## A table of volume per atom and longitudinal speed of sound for crystals of two elements

The table below collects the volume per atom and longitudinal speed of sound for 10 crystals of two elements, computed with SevenNet-0 in SevenNet 0.13.0.

```
crystal   structure  volume per atom (Å³)  longitudinal speed of sound (km/s)
ZrV3          Fm-3m                 15.77                                 4.9
Ni2Mo      P6_3/mmc                 12.13                                 5.8
CaSe      rock salt                 26.52                                 4.6
MoC         WC type                 10.52                                 7.9
FeCo3          C2/m                 11.07                                 5.4
Sn3N4        P6_3/m                 17.40                                 5.0
GaRu3    Cu3Au type                 13.96                                 5.0
Cu5Pt3         P2/m                 13.50                                 4.3
SiO2         P3_221                 13.37                                 6.1
Si5Sn7           Cm                 28.85                                 3.8
```

Most of the time, the crystal with the larger volume per atom is the one with the lower longitudinal speed of sound. One exception is Sn3N4 against Cu5Pt3: Sn3N4 has the larger volume per atom (17.40 Å³ against 13.50 Å³), yet its longitudinal speed of sound is higher, 5.0 km/s against 4.3 km/s.

Look also at SiO2 and FeCo3. With 13.37 Å³ against 11.07 Å³, SiO2 has the larger volume per atom, but its longitudinal speed of sound of 6.1 km/s is higher than the 5.4 km/s of FeCo3, so this pair breaks the tendency as well. A pair worth pointing out is Cu5Pt3 and SiO2, whose volume per atom is nearly equal at 13.50 Å³ and 13.37 Å³ while their longitudinal speed of sound clearly isn't, at 4.3 km/s and 6.1 km/s. Of all the crystals here, Si5Sn7 gives the largest volume per atom, 28.85 Å³, and MoC the smallest volume per atom, 10.52 Å³.